**A table of Poisson's ratio, Young's modulus and density for crystals that contain vanadium**

For 14 crystals that contain vanadium the table gives Poisson's ratio, Young's modulus and density, each value calculated at the r2SCAN level with the unnamed plane-wave code.

| crystal | Poisson's ratio | Young's modulus (GPa) | density (g/cm³) |
|---|---|---|---|
| VWC (I-4m2) | 0.2773 | 316.6 | 11.59 |
| V2WCN2 (P3m1) | 0.2020 | 639.9 | 9.76 |
| ZrV3N4 (Pm-3m) | 0.2583 | 436.3 | 6.46 |
| VCu2 (Immm) | 0.3718 | 141.3 | 8.24 |
| VW3N4 (P-6m2) | 0.2751 | 518.9 | 13.96 |
| K2TaVO6 (Fm-3m) | 0.2418 | 311.5 | 5.74 |
| HfNb2VN4 (P-6m2) | 0.2501 | 466.5 | 9.43 |
| Ta2VN3 (P-6m2) | 0.2079 | 612.8 | 12.48 |
| TaVW2 (P4/mmm) | 0.3771 | 188.0 | 15.86 |
| ZrVC2 (P4/mmm) | 0.2076 | 441.3 | 6.22 |
| V2Mo (cubic Laves) | 0.3398 | 216.9 | 7.74 |
| V2Co (I4/mcm) | 0.3665 | 177.5 | 7.18 |
| NbV5Ni2 (P-4m2) | 0.2988 | 251.4 | 7.36 |
| Ta3VN4 (P-6m2) | 0.2079 | 615.1 | 13.14 |

Of all the crystals here, the Poisson's ratio is highest for TaVW2 (0.3771) and lowest for V2WCN2 (0.2020). If you sort by Young's modulus, the Poisson's ratios tend to drop as you go, so a higher Young's modulus mostly goes with a lower Poisson's ratio.

The tendency does not hold for every pair. VW3N4 has the higher Young's modulus (518.9 GPa against 311.5 GPa for K2TaVO6), yet its Poisson's ratio of 0.2751 is higher than that of K2TaVO6, at 0.2418. The mean Poisson's ratio is 0.2336 for the 6 crystals that contain nitrogen and 0.3101 for all the rest.